**Densities of states near the Fermi level of crystals that contain sulfur**

The values in this table were calculated, not taken from elsewhere: densities of states near the Fermi level for 10 crystals that contain sulfur, from SCAN runs in VASP 6.6.1. The geometries came from an earlier relaxation with PBE. The mean atomic mass was not a result of the calculations but followed from the formula. Some of these crystals exist only on paper, and calculations like these did not tell whether all of them can be made.

```
crystal    structure  mean atomic mass (u)  DOS within 0.2 eV of the Fermi level (states/eV per atom)
Hf2S        P6_3/mmc                   130                                                       0.38
ZrHfSnS6        P3m1                    65                                                       0.36
ZrSiSnS6        P3m1                    48                                                       0.30
Nb2AlCoS2         Pm                    56                                                       0.34
KNiS2           C2/c                    40                                                       0.52
GaCuS2          P3m1                    49                                                       0.12
Na6CS          P-6m2                    23                                                       0.19
GaCuS2        Pmn2_1                    49                                                       0.02
Fe3GeS4O       P-6m2                    43                                                       0.51
MnS        rock salt                    43                                                       0.25
```

Across these crystals, knowing the density of states near the Fermi level told little about the mean atomic mass. The lowest density of states near the Fermi level belonged to GaCuS2 (Pmn2_1) (0.02 states/eV per atom) and the highest density of states near the Fermi level to KNiS2 (0.52 states/eV per atom).